# Calculated volume per atom and formation energy of crystals that contain cobalt

The table below lists the volume per atom and formation energy of 9 crystals that contain cobalt, calculated with r2SCAN in the unnamed code. Unlike the other columns, the mean atomic mass is obtained from the formula rather than from the calculations.

| crystal | structure | mean atomic mass (u) | volume per atom (Å³) | formation energy (eV/atom) |
|---|---|---|---|---|
| Co2SnPb3 | Fmm2 | 143 | 20.02 | 0.3391 |
| CoAgSn2 | Pmn2_1 | 101 | 19.61 | 0.2384 |
| In2CoNi | P4/mmm | 87 | 15.20 | 0.0159 |
| Hf3Co2Si3 | Cmcm | 92 | 14.95 | -0.8179 |
| CoCuAgSn | Pmmm | 87 | 14.76 | 0.2777 |
| CoNiIrRuSi8 | Pmm2 | 53 | 13.85 | -0.4046 |
| CoNiIrSi6 | Imm2 | 53 | 13.49 | -0.4572 |
| CoNi2IrSi8 | R-3m | 49 | 13.39 | -0.4247 |
| NbCoSi2 | P4/mmm | 52 | 13.01 | -0.1936 |

The table shows a tendency for the volume per atom to be larger in crystals whose mean atomic mass is higher. One counterexample is Hf3Co2Si3, whose mean atomic mass of 92 u is higher than that of In2CoNi (87 u). Its volume per atom of 14.95 Å³ is nevertheless smaller than the 15.20 Å³ found for In2CoNi. The volume per atom ranges from 13.01 Å³ for NbCoSi2 to 20.02 Å³ for Co2SnPb3. Of the crystals in the table, 3 contain tin. Their mean volume per atom is 18.13 Å³, against 13.98 Å³ for the others.

These calculations leave open whether every crystal listed can be made, and several exist only on paper.